Minimum direct gap, electron affinity and ionisation energy across sheets that contain tungsten

What we had here were 7 sheets that contain tungsten, and for each of them we calculated the minimum direct gap, electron affinity and ionisation energy with optB86b-vdW, using VASP. All the crystal structures had been relaxed beforehand with PBE+D3(BJ), and those were the structures the calculations used.

```
crystal          form  minimum direct gap (eV)  electron affinity (eV)  ionisation energy (eV)
ZnWO4    single layer                      3.7                    4.28                    7.83
WMo2S6   single layer                      1.7                    4.28                    6.01
W2SeS3       2 layers                      1.6                    4.29                    5.64
WMoS4        2 layers                      1.7                    4.29                    5.52
WSeS     single layer                      1.8                    3.71                    5.50
WMoSe4       2 layers                      1.3                    4.07                    5.18
W2TeSe3      2 layers                      1.3                    3.62                    4.62
```

When we lined up ionisation energy against minimum direct gap, the crystals with a higher ionisation energy mostly had a larger minimum direct gap too, though not in every case. An exception we marked was W2SeS3. Its ionisation energy of 5.64 eV was higher than the 5.50 eV of WSeS, but its minimum direct gap of 1.6 eV came out smaller than the 1.8 eV of WSeS. When we split the table, the 4 crystals that contain selenium averaged a minimum direct gap of 1.5 eV and the rest one of 2.4 eV.